# Computed defect formation energy and outward shift of the neighbours for point defects in crystals that contain titanium

We report here the defect formation energy and outward shift of the neighbours of 11 point defects in crystals that contain titanium, each calculated with PBEsol in VASP.

```
crystal     crystal structure                                                      defect  defect formation energy (eV)  mean outward shift of neighbours (Å)
Ba3ZrTi2O9              P-3m1                  Ba vacancy (site 2 of 2), cell of 29 atoms                          8.77                                 0.026
TiVO4                    Cmmm                                Ti vacancy, cell of 23 atoms                          7.94                                 0.174
TiNbO4                   Pmma                                Ti vacancy, cell of 23 atoms                          3.61                                 0.191
TiS                   WC type                          Ti-on-S antisite, cell of 36 atoms                          2.94                                 0.095
TiNbAl6                  Cmmm                                Nb vacancy, cell of 31 atoms                          2.69                                -0.017
Ti4CN3                   R-3m             C-on-N antisite (site 2 of 2), cell of 32 atoms                          1.84                                -0.006
TiSn3Se4S4               C2/m  Se-on-Sn antisite (next to 2 S and 4 Se), cell of 24 atoms                          1.39                                -0.057
TiTaSi4                  F222          Ti-on-Si antisite (10-fold site), cell of 36 atoms                          1.02                                 0.019
Ti2ReB2                P4/mbm                         Re-on-Ti antisite, cell of 30 atoms                          0.78                                -0.008
TiAl3                    Cmmm       Al vacancy (next to 10 Al and 2 Ti), cell of 35 atoms                          0.38                                -0.036
TiCu4As2P2             P4/mmm                   P vacancy (8-fold site), cell of 35 atoms                          0.33                                -0.255
```

The Ti vacancy in TiNbO4 shows the largest outward shift of the neighbours in the set, 0.191 Å, and the P vacancy in TiCu4As2P2 the smallest, -0.255 Å. Across the table, outward shift of the neighbours and defect formation energy broadly rise together. For the Ti-on-Si antisite in TiTaSi4 and the Nb vacancy in TiNbAl6, the trend does not hold: the outward shift of the neighbours is 0.019 Å for the Ti-on-Si antisite in TiTaSi4 and -0.017 Å for the Nb vacancy in TiNbAl6, whereas the defect formation energy is 1.02 eV and 2.69 eV, respectively, so the defect formation energy of the Ti-on-Si antisite in TiTaSi4 is lower. In the Ti vacancy in TiNbO4 and the Ba vacancy in Ba3ZrTi2O9 we find one more exception: the Ti vacancy in TiNbO4 has the larger outward shift of the neighbours (0.191 Å vs. 0.026 Å), while its defect formation energy is lower (3.61 eV vs. 8.77 eV). A mean outward shift of the neighbours of 0.130 Å is found for the 3 crystals that contain oxygen, and one of -0.033 Å for all others. Defect energies are reported for neutral defects, with atoms exchanged with the pure elements.